# Results for crystals of space group Pm that contain arsenic: band gaps

This table holds calculated band gaps for 13 crystals of space group Pm that contain arsenic. The calculations were done in VASP at the mBJ level. We took the crystal structures from an earlier relaxation with PBEsol. Unlike the other columns, the mean atomic mass is taken from the formula, not from the calculations.

| crystal | mean atomic mass (u) | band gap (eV) |
|---|---|---|
| AlGa3BiAs3 | 84 | 0.00 |
| Ga3In3Sb3As2P | 92 | 0.30 |
| GaInSbAs | 95 | 0.30 |
| AlInSbAs | 85 | 0.41 |
| Ga3In3Sb3AsP2 | 88 | 0.45 |
| Ga3InSb2As2 | 90 | 0.48 |
| AlGa2InSb2As2 | 84 | 0.69 |
| AlGa3SbAs3 | 73 | 0.70 |
| GaIn3As2P2 | 78 | 0.96 |
| Ca12As3PN4 | 40 | 1.70 |
| Al3InAs3P | 56 | 1.73 |
| AlGa3As3P | 61 | 1.84 |
| GaAl3As4 | 56 | 1.93 |

The band gap ranges from 0.00 eV for AlGa3BiAs3 to 1.93 eV for GaAl3As4. Crystals with a higher mean atomic mass mostly have a smaller band gap. One exception is Ga3InSb2As2. Its mean atomic mass is higher than that of AlGa3BiAs3 (90 u against 84 u), and still its band gap, at 0.48 eV, is larger than that of AlGa3BiAs3, at 0.00 eV.